The table below lists the minimum direct gaps of 17 crystals of two elements, as calculated with RPBE in Quantum ESPRESSO 7.5. Structural relaxation was carried out earlier with PBEsol, and the relaxed structures served as input for these calculations. The mean atomic mass is not a calculated result. It follows directly from the chemical formula.

\begin{tabular}{lrrr}
\hline
crystal & structure & mean atomic mass (u) & minimum direct gap (eV) \\
\hline
SiO2 & P3\_121 & 20.03 & 6.370 \\
SiO2 & P6\_222 & 20.03 & 6.094 \\
SiO2 & P4\_12\_12 & 20.03 & 5.834 \\
Al2O3 & Pbcn & 20.39 & 5.715 \\
ZrO2 & P4\_2/nmc & 41.07 & 4.221 \\
HfO2 & rutile & 70.16 & 4.188 \\
TiO2 & I4\_1/amd & 26.62 & 2.524 \\
ZnS & zinc blende & 48.72 & 2.400 \\
TiO2 & rutile & 26.62 & 1.937 \\
GeO2 & rutile & 34.88 & 1.798 \\
WO3 & P-42\_1m & 57.96 & 1.237 \\
Si3Ge & R3m & 39.22 & 1.179 \\
In2O3 & Pbcn & 55.53 & 1.144 \\
CdSe & zinc blende & 95.69 & 0.760 \\
WSe3 & P4/mbm & 105.19 & 0.703 \\
PbSe & rock salt & 143.09 & 0.349 \\
RuSi & P2\_13 & 64.58 & 0.338 \\
\hline
\end{tabular}

Of the crystals in the table, SiO2 (P3_121) has the largest minimum direct gap, at 6.370 eV, and RuSi the smallest minimum direct gap, at 0.338 eV. As a broad tendency, the crystals with a larger minimum direct gap are the ones with a lower mean atomic mass, though not in every case. A counterexample appears with HfO2 and Si3Ge: with 4.188 eV against 1.179 eV, HfO2 has the larger minimum direct gap, and still its mean atomic mass is higher, at 70.16 u compared with 39.22 u. A mean minimum direct gap of 3.733 eV is found for the 11 crystals that contain oxygen, and one of 0.955 eV for the remaining crystals.